Calculated mean nearest-neighbour distance and surface energy for films that contain oxygen

Calculated mean nearest-neighbour distance and surface energy for 11 films that contain oxygen (PET-OMat-S+D3(BJ), UPET 0.3.1).

```
crystal        crystal structure    film  mean nearest-neighbour distance (Å)  surface energy (J/m²)
LiNbO3(11-20)                R3c   5.1 Å                               1.8723                  1.128
ZrO2(100)               P4_2/nmc  10.7 Å                               2.0407                  1.418
TaNO(001)                 P2_1/c   5.1 Å                               1.9250                  1.955
Sc2O3(0001)                 R-3c   9.6 Å                               2.0318                  1.633
VCrO4(110)                  Cmcm   9.2 Å                               1.7665                  1.905
In2O3(10-11)                R-3c   6.9 Å                               2.1225                  1.112
AlGaO3(11-20)                R-3   4.9 Å                               1.8417                  1.878
SiO2(110)                    I-4  18.5 Å                               1.6099                  1.696
TiO2(100)                   Pbcn   6.9 Å                               1.8475                  1.535
Al2O3(0001)                 R-3c   8.7 Å                               1.7989                  2.049
Ag2O(111)                  Pn-3m   5.4 Å                               2.0750                  0.745
```

The highest surface energy in the table is that of Al2O3(0001) (2.049 J/m²), the lowest that of Ag2O(111) (0.745 J/m²). The mean nearest-neighbour distance broadly runs against the surface energy: a higher surface energy usually comes with a smaller mean nearest-neighbour distance.

TaNO(001) goes against this: its surface energy is higher than that of SiO2(110) (1.955 J/m² against 1.696 J/m²), yet its mean nearest-neighbour distance of 1.9250 Å is larger than the 1.6099 Å of SiO2(110). Sc2O3(0001) and LiNbO3(11-20) likewise break the pattern. Although the surface energy of Sc2O3(0001) is higher (1.633 J/m² against 1.128 J/m²), its mean nearest-neighbour distance is larger (2.0318 Å against 1.8723 Å).